### Calculation of elastic constant C33, Young's modulus and Poisson's ratio for crystals of space group P3m1

Listed below are the elastic constant C33, Young's modulus and Poisson's ratio of 12 crystals of space group P3m1. All values were calculated at the MACE-MPA-0 level, with MACE 0.3.16 used throughout.

```
crystal    C33 (GPa)  Young's modulus (GPa)  Poisson's ratio
HfTaNb4N6     743.65                 432.29           0.3088
Mn3Co5        319.29                 209.85           0.3018
TaAlN2        308.91                 190.20           0.3593
CoNiPd2       269.21                 162.20           0.3361
CuAgPtIr      241.71                 159.41           0.3462
HgSiPN        191.92                  74.84           0.3703
CaZn3O4       162.06                  64.57           0.3981
NiAuSnBi      130.37                  76.27           0.3465
Zn5BeTeS5     127.26                  80.81           0.2990
InBSb2        109.55                  47.79           0.3284
ZnHgTeSe       74.46                  39.64           0.3403
BaInAuAs2      50.34                  48.23           0.3074
```

The Poisson's ratio and the Young's modulus appear to be unrelated within this set. Although HfTaNb4N6 and BaInAuAs2 have almost equal Poisson's ratios (0.3088 and 0.3074), a clear difference in the Young's modulus is found, with 432.29 GPa against 48.23 GPa.